This table covers 6 crystals of space group I4/mcm that contain oxygen. Their effective electron mass, lattice parameter a and formation energy were obtained from calculations with LDA in CP2K 2026.2.

```
crystal   electron mass (mₑ)  a (Å)  formation energy (eV/atom)
Na3SeO4F               0.606  6.372                      -1.707
AlBiO3                 0.192  5.265                      -2.268
AlGaO3                 0.180  5.211                      -2.325
AlInO3                 0.234  5.204                      -2.427
ScAlO3                 1.135  5.036                      -3.488
YAlO3                  0.601  5.128                      -3.691
```

The lattice parameter a ranges from 5.036 Å for ScAlO3 to 6.372 Å for Na3SeO4F. Crystals with a larger lattice parameter a generally have a higher formation energy as well. YAlO3 has a larger lattice parameter a than ScAlO3 (5.128 Å against 5.036 Å), yet its formation energy is lower, at -3.691 eV/atom against -3.488 eV/atom.